### The Debye temperature, Poisson's ratio and lattice parameter b of crystals of space group P1

Listed below are 14 crystals of space group P1 together with their Debye temperature, Poisson's ratio and lattice parameter b, as calculated in tblite at the GFN1-xTB level. The mean atomic mass is simply read off from the formula of each crystal, not obtained from the calculations.

| crystal | mean atomic mass (u) | elastic Debye temperature (K) | Poisson's ratio | b (Å) |
|---|---|---|---|---|
| Al6GaBP8 | 31 | 479.2 | 0.277 | 7.7258 |
| HfSi4GeN8 | 34 | 491.6 | 0.359 | 5.9279 |
| Al6Ga4In2As3P9 | 49 | 343.3 | 0.306 | 7.9787 |
| Al3Ga3As4P2 | 54 | 332.8 | 0.285 | 6.9011 |
| AlGa2As2P | 58 | 283.8 | 0.262 | 6.9430 |
| AlGa3In2AsP5 | 58 | 328.4 | 0.297 | 5.7203 |
| AlGa5As4P2 | 61 | 303.1 | 0.274 | 6.9776 |
| AlGa4InAs3P3 | 62 | 311.4 | 0.294 | 6.9721 |
| Al3Ga4As7 | 63 | 294.1 | 0.295 | 6.9643 |
| Ga4InAs2P3 | 64 | 316.2 | 0.285 | 6.9921 |
| Ga6In2SbAsP6 | 64 | 307.5 | 0.302 | 8.1620 |
| AlGaInAs3 | 73 | 235.9 | 0.274 | 6.9979 |
| Si3Ge5SnPb | 77 | 281.8 | 0.305 | 7.1891 |
| HfW3Se8 | 113 | 195.0 | 0.260 | 6.1696 |

The Debye temperature ranges from 195.0 K for HfW3Se8 up to 491.6 K for HfSi4GeN8. The Debye temperature and the mean atomic mass tend to move in opposite directions: a higher Debye temperature mostly goes with a lower mean atomic mass. One case running against this is Ga4InAs2P3, whose Debye temperature (316.2 K) exceeds that of AlGa2As2P (283.8 K) while its mean atomic mass (64 u) is higher than that of AlGa2As2P (58 u).

Some of these crystals exist only on paper, and calculations of this kind do not show whether all of them can be made.